Crystals that contain nitrogen: effective hole mass, minimum direct gap and effective electron mass

The effective hole mass, minimum direct gap and effective electron mass in this table came from PBEsol calculations run in Quantum ESPRESSO, one for each of the 10 crystals that contain nitrogen. The geometries came from an earlier relaxation with PBE.

```
crystal	structure	hole mass (mₑ)	minimum direct gap (eV)	electron mass (mₑ)
GaInBN3	P3m1	0.39	0.74	0.16
CaMgZnN2	P2/c	0.40	1.24	0.17
MgGeN2	Pna2_1	0.55	2.59	0.24
YGaBN3	P3m1	0.61	1.31	0.23
HfSi5N8	R-3m	0.61	1.82	0.45
YAl2InN4	P3m1	0.65	1.35	0.21
Al5GaN6	R3	0.67	3.51	0.28
Mg4HfN4	P-43m	1.21	2.59	0.34
YGaN2	P-4m2	1.45	1.61	0.21
Hf3Si3N8	P-6	3.33	2.23	0.42
```

Of all the crystals, Al5GaN6 had the largest minimum direct gap, 3.51 eV, and GaInBN3 had the smallest minimum direct gap, 0.74 eV. When we lined up effective electron mass against minimum direct gap, the crystals with a larger effective electron mass mostly had a larger minimum direct gap too, though not in every case. Take HfSi5N8 and Al5GaN6. HfSi5N8 had a larger effective electron mass (0.45 mₑ vs. 0.28 mₑ) but a smaller minimum direct gap (1.82 eV vs. 3.51 eV), which went against the trend.